Here we look at 8 crystals of space group P4/mmm. The table shows their volume per atom, Young's modulus and density. We calculated these values with PET-OMat-S, using UPET.

```
crystal   volume per atom (Å³)  Young's modulus (GPa)  density (g/cm³)
VGaPb2O6                 12.19                  196.1              8.6
FeRu                     12.22                  287.7             10.7
FeNi2Mo                  12.24                  236.9              9.1
Al4GaIr5                 13.82                  233.4             13.7
Cu2AgN                   15.76                   84.8              6.6
AgAu                     17.80                   60.9             14.2
NaSbTe2                  30.69                   30.4              5.4
K3BaSe2I                 44.31                   20.4              2.9
```

There is a tendency in the table. Crystals with a larger volume per atom generally show a lower Young's modulus. It holds for most crystals, but not necessarily for all. Here is one exception. The volume per atom of FeNi2Mo is 12.24 Å³, and that of VGaPb2O6 is 12.19 Å³. So FeNi2Mo has the larger volume per atom. But the Young's modulus of FeNi2Mo is higher: 236.9 GPa, compared with 196.1 GPa for VGaPb2O6.